**Calculated density, volume per atom and formation energy of crystals of space group I4/mmm**

The table collects the calculated density, volume per atom and formation energy of 12 crystals of space group I4/mmm, obtained with r2SCAN as implemented in the unnamed code.

```json
[
  {"crystal": "Zr2N2O", "density (g/cm³)": 4.2, "volume per atom (Å³)": 17.797, "formation energy (eV/atom)": -2.36},
  {"crystal": "Co2Ni5Pt", "density (g/cm³)": 11.1, "volume per atom (Å³)": 11.381, "formation energy (eV/atom)": -0.03},
  {"crystal": "BaCu2As2", "density (g/cm³)": 6.6, "volume per atom (Å³)": 20.838, "formation energy (eV/atom)": -0.62},
  {"crystal": "NiPt2", "density (g/cm³)": 17.9, "volume per atom (Å³)": 13.875, "formation energy (eV/atom)": -0.12},
  {"crystal": "Pt2Si", "density (g/cm³)": 15.0, "volume per atom (Å³)": 15.448, "formation energy (eV/atom)": -0.77},
  {"crystal": "Ta3NbC2N2", "density (g/cm³)": 13.1, "volume per atom (Å³)": 10.889, "formation energy (eV/atom)": -0.88},
  {"crystal": "ThRu2Si2", "density (g/cm³)": 9.4, "volume per atom (Å³)": 17.258, "formation energy (eV/atom)": -1.00},
  {"crystal": "In4Ni", "density (g/cm³)": 8.0, "volume per atom (Å³)": 21.562, "formation energy (eV/atom)": 0.00},
  {"crystal": "Ta2CuIr", "density (g/cm³)": 16.8, "volume per atom (Å³)": 15.294, "formation energy (eV/atom)": -0.23},
  {"crystal": "ZrTiGe", "density (g/cm³)": 6.4, "volume per atom (Å³)": 18.299, "formation energy (eV/atom)": -0.52},
  {"crystal": "Y2AlIn5", "density (g/cm³)": 6.8, "volume per atom (Å³)": 23.703, "formation energy (eV/atom)": -0.49},
  {"crystal": "LaRu2Si2", "density (g/cm³)": 7.4, "volume per atom (Å³)": 17.877, "formation energy (eV/atom)": -0.95}
]
```

The largest volume per atom in the table is found for Y2AlIn5 (23.703 Å³), and the smallest volume per atom for Ta3NbC2N2 (10.889 Å³). In most cases, the volume per atom is smaller where the density is higher. One deviation is seen for In4Ni compared with Zr2N2O: the density is higher for In4Ni (8.0 g/cm³) than for Zr2N2O (4.2 g/cm³), whereas the volume per atom of In4Ni (21.562 Å³) is larger than that of Zr2N2O (17.797 Å³). That In4Ni is denser than Zr2N2O despite its larger volume per atom follows from the mean atomic mass: 103.6 u for In4Ni, compared with 45.3 u for Zr2N2O. A mean volume per atom of 13.568 Å³ is obtained for the 3 crystals that contain platinum, and one of 18.169 Å³ for the rest.